**Lanthanum-doped crystals: distance to the site's neighbours and substitution energy**

The table below lists the distance to the site's neighbours and substitution energy of 10 lanthanum-doped crystals, calculated with MACE-MPA-0+D3(BJ) in MACE.

```
crystal     crystal structure                      defect  mean distance to neighbours (Å)  substitution energy (eV)
MgZn2O3                  P3m1  La-doped, cell of 36 atoms                           2.3141                     0.149
ThSiO4               I4_1/amd  La-doped, cell of 48 atoms                           2.4813                     2.607
Ba3Sc2S6               I4/mmm  La-doped, cell of 33 atoms                           3.4165                     0.083
BaSrZrHfO6             P4/mmm  La-doped, cell of 40 atoms                           2.2808                     3.620
ZrHfO4                  P-4m2  La-doped, cell of 24 atoms                           2.3996                     2.288
ZrHfSnS6                 P3m1  La-doped, cell of 36 atoms                           2.7546                     0.935
WS2                  P6_3/mmc  La-doped, cell of 24 atoms                           2.6912                     1.762
Ce2ZrS6                 P-3m1  La-doped, cell of 36 atoms                           2.9092                    -0.111
HfSe2               CdI2 type  La-doped, cell of 27 atoms                           2.9159                     0.235
ScAgP2S6                P-31c  La-doped, cell of 40 atoms                           2.8537                    -0.155
```

The substitution energy and the distance to the site's neighbours mostly move in opposite directions here: when the substitution energy is higher, the distance to the site's neighbours tends to be smaller. La-doped WS2 and La-doped MgZn2O3 go against this. The substitution energy of La-doped WS2 is higher (1.762 eV against 0.149 eV), but its distance to the site's neighbours is larger than that of La-doped MgZn2O3 (2.6912 Å against 2.3141 Å).

La-doped Ba3Sc2S6 and La-doped ScAgP2S6 go against the tendency as well: La-doped Ba3Sc2S6 has the higher substitution energy (0.083 eV against -0.155 eV), yet its distance to the site's neighbours of 3.4165 Å is larger than the 2.8537 Å of La-doped ScAgP2S6. On average, the substitution energy is 2.166 eV for the 4 crystals that contain oxygen and 0.458 eV for the remaining ones. The lowest substitution energy belongs to La-doped ScAgP2S6, at -0.155 eV. The highest belongs to La-doped BaSrZrHfO6, at 3.620 eV. The energies refer to neutral defects, with the pure elements as the source and sink for atoms.